We calculated the densities of states near the Fermi level of 15 crystals of four elements with RPBE. The calculations were run in GPAW, and the results are collected in the table below. All structures were first relaxed with PBE. Only then were the listed properties calculated, with a different method. Unlike the other columns, the mean atomic mass was not calculated but simply taken from the formula.

```
crystal	DOS within 0.2 eV of the Fermi level (states/eV per atom)	mean atomic mass (u)
TiAl2Ru2W (Imm2)	1.218	81.30
MnCoPd3Pt3 (P-4m2)	1.096	127.30
YRu3SiSn (P-6m2)	0.919	89.82
Al4AgPtRu2 (R-3m)	0.590	76.63
TiTaSiC (R3m)	0.585	67.23
HfNiSi2Ge2 (F222)	0.568	73.10
Hf2CoNi3Si4 (C222)	0.535	70.43
MgHfOs2C4 (P4mm)	0.500	78.91
Li2IrOsO6 (R-3)	0.441	49.23
GaCoCuAs (Pmn2_1)	0.405	66.78
ZrMoCN (R3m)	0.390	53.30
Sr2TiRuO6 (P4/mmm)	0.385	42.02
La2AlFeO6 (P4/mmm)	0.358	45.66
Y2TiAlO6 (P4/mmm)	0.315	34.87
Be3AlBi2P (P-6m2)	0.240	71.85
```

Broadly, the mean atomic mass follows the density of states near the Fermi level: a higher density of states near the Fermi level mostly goes with a higher mean atomic mass. Li2IrOsO6 and Be3AlBi2P show an exception. The density of states near the Fermi level is higher for Li2IrOsO6 (0.441 states/eV per atom, against 0.240 states/eV per atom for Be3AlBi2P), yet the mean atomic mass of Li2IrOsO6 is lower: 49.23 u against 71.85 u.

For the 4 crystals that contain ruthenium, the mean density of states near the Fermi level comes to 0.778 states/eV per atom. The remaining crystals give a mean of 0.494 states/eV per atom. Among these crystals the density of states near the Fermi level is highest for TiAl2Ru2W and lowest for Be3AlBi2P, with values of 1.218 states/eV per atom and 0.240 states/eV per atom.